The table below lists the elastic constant C13, Debye temperature and maximum zone-centre phonon frequency without LO shift of 9 crystals that contain cobalt, calculated with EAM in LAMMPS.

```
crystal             C13 (GPa)  elastic Debye temperature (K)  max. phonon at Γ, no LO shift (cm⁻¹)
CoNiPt (P4/nmm)           175                         289.83                                282.63
AlCoCu2 (R3m)              54                         292.50                                290.45
Co2NiAg (I4/mmm)          130                         305.01                                259.45
Fe2CoPd (R3m)              90                         330.83                                270.92
Co3NiCu5Pt (P4mm)         129                         348.02                                296.15
FeCo3Ni3Pd (P-4m2)        143                         372.95                                298.90
FeCo2Ni (I-4m2)           148                         383.71                                311.68
CoCu (R-3m)                74                         387.26                                300.22
Fe2Co5Ni3 (P3m1)           94                         392.06                                310.13
```

CoNiPt and Fe2Co5Ni3 mark the lower and upper limits of the Debye temperature, with 289.83 K and 392.06 K respectively. Crystals with a higher maximum zone-centre phonon frequency without LO shift tend to have a higher Debye temperature as well, though not without exceptions. The rule does not hold for every pair. Although CoNiPt has the higher maximum zone-centre phonon frequency without LO shift (282.63 cm⁻¹, compared with 259.45 cm⁻¹ for Co2NiAg), its Debye temperature of 289.83 K is lower than the 305.01 K of Co2NiAg. Among the crystals that contain iron, 4 in number, the mean Debye temperature is 369.89 K, against 324.52 K among the others.